For 7 crystals that contain cadmium, the table reports the effective electron mass and minimum direct gap as calculated with LAK in VASP. The crystal structures come from an earlier relaxation with a different method, r2SCAN. The formula of each crystal fixes its mean atomic mass, so this column is not a calculated result.

| crystal | structure | electron mass (mₑ) | mean atomic mass (u) | minimum direct gap (eV) |
|---|---|---|---|---|
| Cd8Te7Se | Pmm2 | 0.1 | 117.0 | 1.216 |
| MgCd7Se8 | P3m1 | 0.1 | 90.2 | 1.562 |
| Hf4ZnCdO10 | Amm2 | 0.5 | 65.7 | 4.210 |
| HfCd2SnO6 | C2/m | 0.3 | 61.8 | 2.666 |
| Zn2CdWO6 | Imm2 | 0.4 | 52.3 | 1.683 |
| Cd4Si3GeN8 | P1 | 0.3 | 44.9 | 2.579 |
| Sc2Al3InCd3O12 | Cm | 0.4 | 38.8 | 2.567 |

Of all entries, Hf4ZnCdO10 has the largest minimum direct gap (4.210 eV) and Cd8Te7Se the smallest minimum direct gap (1.216 eV). Crystals with a larger effective electron mass tend to have a larger minimum direct gap as well, though not in every case. Against the trend, the minimum direct gap of Zn2CdWO6 is smaller than that of HfCd2SnO6, 1.683 eV against 2.666 eV, although its effective electron mass is larger, 0.4 mₑ against 0.3 mₑ. The 4 crystals that contain oxygen have a mean minimum direct gap of 2.781 eV, the others a mean of 1.786 eV.